# Crystals of space group I4_1/amd: densities of states near the Fermi level

For this part of the report, 11 crystals of space group I4_1/amd were calculated with r2SCAN in VASP 6.6.1, and their densities of states near the Fermi level are given in the table. All crystals had first been relaxed with PBEsol, and these structures were then used for the calculations. Unlike the other columns, the mean atomic mass did not come from the calculations, since it follows from the formula alone.

| crystal | mean atomic mass (u) | DOS within 0.2 eV of the Fermi level (states/eV per atom) |
|---|---|---|
| LiFeO2 | 24 | 0.19 |
| CrB | 31 | 0.48 |
| LiFeS2 | 32 | 0.41 |
| Ti2N | 37 | 0.41 |
| NbO2 | 42 | 0.23 |
| TiV | 49 | 1.84 |
| MoB | 53 | 0.31 |
| LiFeSe2 | 55 | 0.39 |
| TaNbN2 | 75 | 0.41 |
| WB | 97 | 0.29 |
| FePt | 125 | 0.67 |

Sorting the crystals by density of states near the Fermi level did not bring them into any recognisable order of mean atomic mass. TiV had the highest density of states near the Fermi level of all the crystals, 1.84 states/eV per atom, whereas the density of states near the Fermi level of LiFeO2 was the lowest, 0.19 states/eV per atom. The series CrB 0.48 states/eV per atom, MoB 0.31 states/eV per atom, WB 0.29 states/eV per atom replaced one element by the member below it in the same group, and each replacement lowered the density of states near the Fermi level.